The following table summarises the volume per atom, formation energy and band gap of 8 crystals of space group Pmmm that contain germanium, each calculated with PBE as implemented in VASP.

| crystal | volume per atom (Å³) | formation energy (eV/atom) | band gap (eV) |
|---|---|---|---|
| V2SiGe | 13.77 | −0.1881 | 0.00 |
| Zr2SiGeTe8 | 31.88 | −0.2334 | 0.00 |
| TiNbGe2 | 16.63 | −0.3482 | 0.00 |
| Ge3SnO8 | 10.50 | −1.5660 | 0.72 |
| SiGe3O8 | 9.31 | −1.8360 | 1.86 |
| TiGeO4 | 10.26 | −2.3195 | 1.30 |
| ZrGeO4 | 11.61 | −2.4018 | 0.84 |
| HfGeO4 | 11.40 | −2.4870 | 1.00 |

In most cases, a larger volume per atom goes together with a smaller band gap. ZrGeO4 is an exception to this trend: its volume per atom is larger than that of Ge3SnO8 (11.61 Å³ against 10.50 Å³), yet its band gap is larger (0.84 eV against 0.72 eV). The band gap goes up at some steps and down at others in the series TiGeO4 1.30 eV, ZrGeO4 0.84 eV, HfGeO4 1.00 eV, in which one element moves down its group while the rest stays the same.